The following table gives calculated values for the bulk modulus and longitudinal speed of sound of 12 crystals that contain germanium. The calculations were carried out in the unnamed code with PBE. Only the mean atomic mass is not a calculated quantity here, as it follows from the formula.

| crystal | mean atomic mass (u) | bulk modulus (GPa) | longitudinal speed of sound (km/s) |
|---|---|---|---|
| GeC2O6 (C2) | 21.4 | 121.4 | 7.605 |
| MgGeO3 (C2/m) | 29.0 | 114.5 | 6.916 |
| In4SiGe3O14 (R-3m) | 42.2 | 199.9 | 6.826 |
| HfGeO4 (Cmmm) | 52.5 | 205.2 | 6.747 |
| LiGe2BiO6 (P4/mmm) | 45.7 | 172.3 | 6.519 |
| Ge3Sn3N8 (R3) | 49.0 | 122.0 | 5.766 |
| CdCo6Ge6 (P6/mmm) | 69.4 | 156.3 | 5.327 |
| Si4GeSn3 (P-43m) | 67.6 | 58.6 | 5.125 |
| Ge3Se2S (Immm) | 68.0 | 59.4 | 4.790 |
| Ge7Sn (P-43m) | 78.4 | 54.4 | 4.547 |
| Ge3SnTe2Se2 (Pm) | 93.7 | 32.9 | 3.180 |
| Cs4TiGeCl12 (R-3m) | 59.9 | 8.7 | 2.194 |

Among these crystals, the longitudinal speed of sound is highest for GeC2O6 and lowest for Cs4TiGeCl12, with values of 7.605 km/s and 2.194 km/s respectively. There is a general tendency for the longitudinal speed of sound to be lower where the mean atomic mass is higher. The trend does not hold for CdCo6Ge6 and Cs4TiGeCl12. Although the mean atomic mass of CdCo6Ge6 is higher (69.4 u compared with 59.9 u), its longitudinal speed of sound of 5.327 km/s is higher than the 2.194 km/s of Cs4TiGeCl12. If we separate the 5 crystals that contain oxygen from the rest, we find an average longitudinal speed of sound of 6.923 km/s for this group and 4.418 km/s for the remaining crystals.